Calculated transverse speed of sound, longitudinal speed of sound, linear thermal expansion coefficient at 300 K and minimum optical phonon frequency of crystals that contain sulfur

We collect here the transverse speed of sound, longitudinal speed of sound, linear thermal expansion coefficient at 300 K and minimum optical phonon frequency of 10 crystals that contain sulfur. Each value was computed with PBEsol using Quantum ESPRESSO 7.5.

```
crystal  structure  transverse speed of sound (km/s)  longitudinal speed of sound (km/s)  linear thermal expansion at 300 K (×10⁻⁶/K)  min. optical phonon at Γ (cm⁻¹)
LiYS2         R-3m                               3.1                                5.32                                           20                              163
BaS3       P-42_1m                               2.5                                4.30                                           20                               78
NaYS2         R-3m                               3.1                                5.25                                           17                              128
Mg2SeS      P4/mmm                               3.7                                6.22                                           17                               93
Al2HgS4        I-4                               2.3                                4.14                                            8                               65
FeS2          Pnnm                               5.2                                8.39                                            7                              211
MgZnSeS        R3m                               2.4                                4.89                                            7                               56
ZnS       wurtzite                               2.8                                5.43                                            6                               68
ReTeS        F-43m                               2.2                                3.95                                            6                               85
MgCdS2         R3m                               2.2                                4.84                                            4                               59
```

FeS2 shows the highest minimum optical phonon frequency in the table, with 211 cm⁻¹. MgZnSeS lies at the other end, with 56 cm⁻¹. Crystals with a higher transverse speed of sound tend to have a higher minimum optical phonon frequency. The trend does not hold for MgZnSeS relative to ReTeS. The transverse speed of sound is higher for MgZnSeS (2.4 km/s) than for ReTeS (2.2 km/s). The minimum optical phonon frequency of MgZnSeS (56 cm⁻¹) is nonetheless lower than that of ReTeS (85 cm⁻¹). The mean minimum optical phonon frequency is 69 cm⁻¹ over the 3 crystals that contain magnesium. Over all other crystals it is 114 cm⁻¹.